### Calculated distance to the site's neighbours, change in volume per atom and substitution energy of point defects in crystals that contain silicon

Calculations with PBEsol, performed in Quantum ESPRESSO, provide the distance to the site's neighbours, change in volume per atom and substitution energy of the 13 point defects in crystals that contain silicon shown below.

| crystal | crystal structure | defect | mean distance to neighbours (Å) | change in volume (%) | substitution energy (eV) |
|---|---|---|---|---|---|
| TiSi2C3 | P3m1 | Ta-doped, cell of 48 atoms | 2.022 | 0.5 | 0.896 |
| RuSi | P2_13 | Ge-doped, cell of 32 atoms | 2.726 | 0.6 | 0.866 |
| WSi2 | I4/mmm | Mo-doped, cell of 27 atoms | 2.605 | -0.1 | -0.491 |
| CoMoSi | half-Heusler | Nb-doped, cell of 24 atoms | 2.389 | 0.5 | -1.277 |
| SiPbC2 | P3m1 | Al-doped, cell of 48 atoms | 2.074 | 0.2 | 0.038 |
| Ni3Si | Cu3Au type | Ag-doped, cell of 32 atoms | 2.535 | 2.1 | 1.757 |
| WSiGe | P4/nmm | Ni-doped, cell of 24 atoms | 2.595 | -0.1 | 1.305 |
| Ge2SiN4 | I-42d | Sb-doped, cell of 28 atoms | 2.082 | 3.3 | 3.420 |
| NbSi2C3 | P3m1 | B-doped, cell of 24 atoms | 2.032 | 1.3 | 0.988 |
| Pt2Si | I4/mmm | Au-doped, cell of 24 atoms | 2.720 | 0.9 | 1.336 |
| Si4SnC5 | Cm | B-doped, cell of 30 atoms | 1.924 | 1.0 | 1.265 |
| Si3Ge3N8 | R3 | Se-doped, cell of 28 atoms | 2.292 | 6.5 | 4.575 |
| BaSi2 | P6/mmm | Y-doped, cell of 36 atoms | 3.308 | -1.9 | 0.147 |

There is a general tendency for the change in volume per atom to be larger when the substitution energy is higher. Against this tendency, the change in volume per atom of Ni-doped WSiGe is smaller than that of Ge-doped RuSi, -0.1 % as opposed to 0.6 %, even though Ni-doped WSiGe has the higher substitution energy of the two (1.305 eV as opposed to 0.866 eV). In the case of Y-doped BaSi2 and Nb-doped CoMoSi, too, the expected relation does not hold. The substitution energy of Y-doped BaSi2 is higher (0.147 eV versus -1.277 eV for Nb-doped CoMoSi), but the change in volume per atom of Y-doped BaSi2 is smaller (-1.9 % versus 0.5 %). At 4.575 eV, Se-doped Si3Ge3N8 has the highest substitution energy in the table, and Nb-doped CoMoSi, at -1.277 eV, has the lowest. The 3 crystals that contain germanium have a mean substitution energy of 3.100 eV, compared with 0.552 eV for the rest.